The table lists the densities of states near the Fermi level of 7 crystals of space group Amm2, which we calculate with revTPSS in VASP. The column for the mean atomic mass follows from each formula and needs no calculation.

| crystal | mean atomic mass (u) | DOS within 0.2 eV of the Fermi level (states/eV per atom) |
|---|---|---|
| B4BiP3 | 43 | 0.04 |
| KTiSn2O6 | 42 | 0.21 |
| Cu5AuSn2 | 94 | 0.26 |
| Ag5AuSn2 | 122 | 0.26 |
| BaCaRu2O6 | 48 | 0.34 |
| PtRu2W | 145 | 0.75 |
| IrRu4W | 130 | 0.82 |

Sorting by density of states near the Fermi level, we find that the mean atomic mass mostly rises along with it. A comparison of BaCaRu2O6 and Ag5AuSn2 runs against this tendency. BaCaRu2O6 has the higher density of states near the Fermi level of the two (0.34 states/eV per atom against 0.26 states/eV per atom), while its mean atomic mass (48 u) is lower than that of Ag5AuSn2 (122 u). Among the crystals, IrRu4W reaches the highest density of states near the Fermi level with 0.82 states/eV per atom, while B4BiP3 shows the lowest density of states near the Fermi level with 0.04 states/eV per atom. Averaging over the 3 crystals that contain ruthenium, we obtain a density of states near the Fermi level of 0.64 states/eV per atom. The remaining crystals average 0.19 states/eV per atom.